Data set: Drude plasma energy, basal-plane product of resistivity and mean free path and Fermi velocity of crystals that contain carbon

What follows is a table of Drude plasma energy, basal-plane product of resistivity and mean free path and Fermi velocity for 8 crystals that contain carbon, computed with SIESTA at the LDA level. The geometries come from an earlier relaxation with PBEsol and were kept as they were for the present calculations. The column with the mean atomic mass is taken from the formula of each crystal rather than from the calculations.

```
crystal,mean atomic mass (u),Drude plasma energy (eV),basal-plane product of resistivity and mean free path (×10⁻¹⁶ Ω m²),mean Fermi velocity (×10⁵ m/s)
MoSiC2 (P-4m2),37.01,5.4,7.50,4.0
NbSiC2 (P-4m2),36.25,4.6,8.91,3.5
TaSiC2 (P-4m2),58.26,4.7,9.48,4.1
TaSiC2 (R-3m),58.26,5.8,11.75,6.7
WSiC2 (R3m),58.99,3.6,13.34,3.5
NbSiC2 (R3m),36.25,3.9,14.50,3.5
TiWC (P3m1),81.24,1.7,48.93,2.2
HfWC (P3m1),124.78,1.6,50.64,2.2
```

The Drude plasma energy ranges from 1.6 eV for HfWC up to 5.8 eV for TaSiC2 (R-3m). In general, the Fermi velocity follows the Drude plasma energy: where the Drude plasma energy is higher, the Fermi velocity is usually higher too.

One departure from this trend is MoSiC2: its Drude plasma energy of 5.4 eV is higher than that of TaSiC2 (P-4m2) (4.7 eV), yet its Fermi velocity, 4.0 ×10⁵ m/s, is lower than the 4.1 ×10⁵ m/s of TaSiC2 (P-4m2). The mean Drude plasma energy is 2.3 eV among the 3 crystals that contain tungsten and 4.9 eV among the rest.